# Crystals of space group Amm2 that contain oxygen: band gaps

The table holds calculated band gaps. It covers 18 crystals of space group Amm2 that contain oxygen. The calculations used SCAN in VASP. Before these calculations, the structures were relaxed with r2SCAN. The mean atomic mass is not a calculated result. It follows from the formula.

| crystal | mean atomic mass (u) | band gap (eV) |
|---|---|---|
| Zr3SiO8 | 35.81 | 3.984 |
| ZrSiGe2O6 | 36.06 | 2.949 |
| Zr3TiO8 | 37.46 | 3.154 |
| TaVFe2O8 | 39.30 | 0.877 |
| Zr3GeO8 | 39.52 | 3.248 |
| SrTi2SnO6 | 39.81 | 2.094 |
| BaSrTi2O6 | 41.67 | 2.514 |
| ZrNbGe2O6 | 42.54 | 0.000 |
| Zr3HfO8 | 48.35 | 4.663 |
| ZrHfNb2O8 | 48.63 | 0.000 |
| KScHf2O6 | 53.70 | 3.898 |
| Ba3HfTi2O9 | 55.35 | 2.991 |
| Ba2HfTiO6 | 59.70 | 3.101 |
| KLaHf2O6 | 63.10 | 4.030 |
| Hf3SnO8 | 65.18 | 3.573 |
| KHf2BiO6 | 70.11 | 3.887 |
| Ca8Bi3AsO2 | 75.32 | 1.192 |
| ZrHf2Pb3O9 | 80.92 | 2.976 |

No consistent relation between the band gap and the mean atomic mass appears in this set. Same band gap, nearly: 2.991 eV for Ba3HfTi2O9, 2.976 eV for ZrHf2Pb3O9. The mean atomic mass, however, is 55.35 u and 80.92 u. Of the crystals listed, 3 contain potassium. Mean band gap: 3.938 eV. Mean for the remainder: 2.488 eV.